Properties of crystals of space group R3m: minimum direct gaps

For 9 crystals of space group R3m, the minimum direct gaps were calculated with PBE0@PBE, using GPAW, and are collected in the table. Structural relaxation had been carried out separately, with r2SCAN, prior to these calculations. The mean atomic mass is derived from the chemical formula rather than from the calculations.

```
crystal	minimum direct gap (eV)	mean atomic mass (u)
LiCNO	7.225	12
KNO3	5.958	20
B2SbP	2.892	44
K2TaNbO6	4.659	45
MgHgS2	2.339	72
CdHgS2	1.656	94
MgHgSe2	1.705	96
GeTe	1.555	100
MgHgTe2	1.558	120
```

Crystals with a larger minimum direct gap mostly have a lower mean atomic mass. One exception is given by K2TaNbO6 and B2SbP, with values of minimum direct gap of 4.659 eV and 2.892 eV and values of mean atomic mass of 45 u and 44 u. Here the crystal with the larger minimum direct gap, K2TaNbO6, has the higher mean atomic mass.

The minimum direct gap decreases steadily down the group in the series MgHgS2 2.339 eV, MgHgSe2 1.705 eV, MgHgTe2 1.558 eV, in which only one element is varied. The minimum direct gap ranges from 1.555 eV for GeTe to 7.225 eV for LiCNO. Among the listed crystals, 3 contain oxygen. Their mean minimum direct gap is 5.947 eV, compared with 1.951 eV for the rest.